We consider 9 crystals that contain copper. Their Debye temperature, bulk modulus, elastic constant C13 and Young's modulus, given in the table, are results of SevenNet-l3i5 calculations carried out in SevenNet.

| crystal | structure | elastic Debye temperature (K) | bulk modulus (GPa) | C13 (GPa) | Young's modulus (GPa) |
|---|---|---|---|---|---|
| InCuSn | P3m1 | 101.39 | 54.0 | 52.60 | 15 |
| Cu2HgSnSe4 | I-4 | 182.97 | 53.2 | 46.61 | 44 |
| CdCuO2 | P-4m2 | 285.15 | 82.2 | 53.04 | 73 |
| CoCuPt | P3m1 | 321.95 | 259.5 | 188.78 | 190 |
| Al3CuIr | P3m1 | 340.18 | 143.3 | 99.56 | 125 |
| Zn5CuO6 | P-4m2 | 346.45 | 130.2 | 120.63 | 86 |
| Al5CuRu | P-6m2 | 355.50 | 119.3 | 101.16 | 89 |
| ScGaCu2O4 | P-3m1 | 438.13 | 145.3 | 106.70 | 128 |
| Co3Ni3Cu2 | P4mm | 449.00 | 211.7 | 180.25 | 215 |

The elastic constant C13 is highest for CoCuPt, which reaches 188.78 GPa, and lowest for Cu2HgSnSe4, which has 46.61 GPa. On the whole, crystals with a higher elastic constant C13 also have a higher bulk modulus. One exception is Zn5CuO6. Its elastic constant C13 of 120.63 GPa exceeds the 99.56 GPa of Al3CuIr, while its bulk modulus, at 130.2 GPa, is lower than that of Al3CuIr, at 143.3 GPa.